Densities of states near the Fermi level of crystals of space group P-6m2 that contain arsenic: calculated values

The densities of states near the Fermi level of 8 crystals of space group P-6m2 that contain arsenic are given below. These values come from calculations with PBEsol in SIESTA. The mean atomic masses require no calculation. They are taken from the formulas.

| crystal | DOS within 0.2 eV of the Fermi level (states/eV per atom) | mean atomic mass (u) |
|---|---|---|
| Sc2TlAs2P | 0.32 | 79 |
| Ni2SbAs | 0.54 | 79 |
| Sc2InAs2P | 0.26 | 64 |
| Mn2AlAs3 | 0.60 | 60 |
| Sc2GaAs2P | 0.33 | 57 |
| Ca3NbAs2C | 0.58 | 54 |
| Ca2Cu2AsP | 0.12 | 52 |
| Co4AsC2Cl | 0.54 | 46 |

Now we compare the mean atomic mass with the density of states near the Fermi level. In this table, no clear relation between them can be seen.